Volume per atom, Fermi velocity and density of crystals of space group I-4m2

The values in this table are calculated volume per atom, Fermi velocity and density for 8 crystals of space group I-4m2, obtained with PBEsol as implemented in the unnamed code.

| crystal | volume per atom (Å³) | mean Fermi velocity (×10⁵ m/s) | density (g/cm³) |
|---|---|---|---|
| AlCoCuRu | 12.204 | 2.256 | 8.52 |
| AlCoCuIr | 12.379 | 2.605 | 11.46 |
| NbAl2Ru | 14.962 | 3.694 | 6.88 |
| TiGaAgRu | 14.750 | 3.733 | 9.19 |
| NbRuGe2 | 15.184 | 4.018 | 9.28 |
| TiGa2Ag | 15.899 | 4.237 | 7.71 |
| SnSb | 27.679 | 10.281 | 7.21 |
| GeSn | 22.603 | 12.541 | 7.03 |

The Fermi velocity is highest for GeSn (12.541 ×10⁵ m/s) and lowest for AlCoCuRu (2.256 ×10⁵ m/s). A higher Fermi velocity is, as a rule, accompanied by a larger volume per atom.

The tendency does not hold for TiGaAgRu and NbAl2Ru. Although the Fermi velocity of TiGaAgRu, 3.733 ×10⁵ m/s, is higher than that of NbAl2Ru, 3.694 ×10⁵ m/s, its volume per atom of 14.750 Å³ is smaller than the 14.962 Å³ of NbAl2Ru. Of the crystals, 3 contain aluminium. Their mean Fermi velocity is 2.852 ×10⁵ m/s, compared with 6.962 ×10⁵ m/s for the remainder.